MACE-MPA-0 calculations in MACE supply the bulk modulus, shear modulus, volume per atom and maximum zone-centre phonon frequency without LO shift for the 11 crystals of space group P2/m of this table.

```
crystal	bulk modulus (GPa)	shear modulus (GPa)	volume per atom (Å³)	max. phonon at Γ, no LO shift (cm⁻¹)
FeMo3N4	348.1	154.68	9.57	632.2
CoNi2Pt	219.6	104.64	12.38	259.8
MnFeNi3Pd3	167.1	75.08	13.26	241.1
MgCoPt2O4	129.7	59.08	11.14	490.8
La2Mn3Ir3Ge4	112.3	57.28	17.71	253.1
Fe3WSb4	103.8	48.00	18.66	216.1
Zn2GaAgO4	136.5	33.43	11.81	599.9
HfMoTe2Se2	27.3	17.90	25.89	205.1
ZnGaS2Cl	43.2	15.73	21.60	364.5
ZnSnPb2Te4	40.0	13.99	31.75	111.8
K6BrCl5	16.4	9.03	33.52	181.4
```

The volume per atom ranges from 9.57 Å³ for FeMo3N4 to 33.52 Å³ for K6BrCl5. The volume per atom mostly falls as the bulk modulus rises across the table. CoNi2Pt runs against this: its bulk modulus is higher than that of MgCoPt2O4 (219.6 GPa against 129.7 GPa), yet its volume per atom is larger (12.38 Å³ against 11.14 Å³).